## Substitution energy and distance to the site's neighbours of palladium-doped crystals

For 17 palladium-doped crystals, the table gives the substitution energy and distance to the site's neighbours as calculated in the unnamed code at the r2SCAN level.

```
crystal,crystal structure,defect,substitution energy (eV),mean distance to neighbours (Å)
Ta2O5,Cmmm,"Pd-doped, cell of 28 atoms",11.788,1.963
Zr3TiPt4Si4,Pm,"Pd-doped, cell of 24 atoms",0.537,2.813
SrCuAs,P6_3/mmc,"Pd-doped, cell of 24 atoms",-0.543,2.520
SiO2,P4_12_12,"Pd-doped, cell of 24 atoms",10.853,1.908
SrNi2Ge,P6_3/mmc,"Pd-doped, cell of 32 atoms",-0.412,2.539
ZnS,zinc blende,"Pd-doped, cell of 32 atoms",2.938,2.401
TiN,rock salt,"Pd-doped, cell of 54 atoms",6.165,2.311
LuCu5,F-43m,"Pd-doped, cell of 24 atoms",-1.148,2.906
CuSbS2,Pnma,"Pd-doped, cell of 32 atoms",0.952,2.391
AuSn,NiAs type,"Pd-doped, cell of 32 atoms",-0.767,2.792
ZnTe,zinc blende,"Pd-doped, cell of 32 atoms",1.831,2.639
Zr2Rh,I4/mcm,"Pd-doped, cell of 24 atoms",0.340,2.829
TiAu2,I4/mmm,"Pd-doped, cell of 27 atoms",-0.469,2.801
SrPt3P,P4/nmm,"Pd-doped, cell of 30 atoms",-0.002,2.405
TiPt3,P6_3/mmc,"Pd-doped, cell of 32 atoms",0.189,2.770
Al4NiRu3,Im-3m,"Pd-doped, cell of 32 atoms",-0.574,2.611
ScAl,CsCl type,"Pd-doped, cell of 32 atoms",-0.680,2.893
```

Crystals with a larger distance to the site's neighbours mostly have a lower substitution energy. Pd-doped Zr3TiPt4Si4 and Pd-doped SrCuAs run counter to this tendency. The distance to the site's neighbours of Pd-doped Zr3TiPt4Si4 (2.813 Å) exceeds that of Pd-doped SrCuAs (2.520 Å), whereas the substitution energy of Pd-doped Zr3TiPt4Si4 (0.537 eV) is higher than that of Pd-doped SrCuAs (-0.543 eV). The distance to the site's neighbours ranges from 1.908 Å for Pd-doped SiO2 to 2.906 Å for Pd-doped LuCu5.

Only neutral defects are considered. Their energies assume that atoms are exchanged with the pure elements.